For this exercise we computed the lattice parameter b, formation energy and lattice parameter a of 10 crystals of space group Pmmm that contain sulfur with PET-MAD-S 1.6, using UPET, and collected the results in the following table.

| crystal | b (Å) | formation energy (eV/atom) | a (Å) |
|---|---|---|---|
| Cd4Se3S | 5.6263 | -0.68 | 3.9729 |
| Sn4SeS3 | 5.8825 | -0.42 | 4.1562 |
| Mg2Sn2Te3S | 6.1300 | -0.66 | 4.2256 |
| Sn4Se3S | 5.9844 | -0.41 | 4.2269 |
| Hg2Sn2Te3S | 6.2836 | -0.20 | 4.2271 |
| Cd2Sn2Te3S | 6.2032 | -0.38 | 4.2523 |
| Ge2Sn2Te3S | 6.1204 | -0.14 | 4.2524 |
| Pb4SeS3 | 6.0354 | -0.70 | 4.2640 |
| Pb4Se3S | 6.1371 | -0.69 | 4.3340 |
| Na6CS | 5.2142 | 0.04 | 4.8233 |

As for the lattice parameter a, the two ends of the range are marked by Na6CS with 4.8233 Å and by Cd4Se3S with 3.9729 Å. Knowing the formation energy of a crystal here tells you little about its lattice parameter a, since the two show no clear connection.